# Films with (001) faces that contain oxygen and their calculated electron affinity and band gap

GPAW 26.7.0 calculations at the PBE0@PBE level were carried out for 10 films with (001) faces that contain oxygen, and the resulting electron affinity and band gap are tabulated below. The calculations were performed on structures previously relaxed at the PBEsol level.

| crystal | crystal structure | film | electron affinity (eV) | band gap (eV) |
|---|---|---|---|---|
| GeO2(001) | P4_12_12 | 7.2 Å | 5.047 | 4.829 |
| SiO2(001) | P4_32_12 | 9.1 Å | 3.780 | 5.877 |
| Al4GeO8(001) | C2/m | 22.7 Å | 3.676 | 4.680 |
| ZrGeSeO3(001) | – | 10 Å, Se at the surface | 3.554 | 2.002 |
| SiGeO4(001) | P2_1/c | 7.0 Å | 3.303 | 5.610 |
| WPbO4(001) | I4_1/a | 14.9 Å | 3.174 | 5.054 |
| MgWO4(001) | P2/c | 9.9 Å | 3.045 | 5.737 |
| ZrGeO4(001) | I4_1/a | 7.9 Å | 2.603 | 6.597 |
| Al2Ge2O7(001) | C2/c | 4.6 Å | 2.514 | 5.873 |
| Mg2ZnO3(001) | I4/mmm | 6.3 Å | 1.774 | 4.682 |

The electron affinity and the band gap do not appear to be related in any clear way here. Among the crystals listed, GeO2(001) has the largest electron affinity, at 5.047 eV, and Mg2ZnO3(001) the smallest, at 1.774 eV.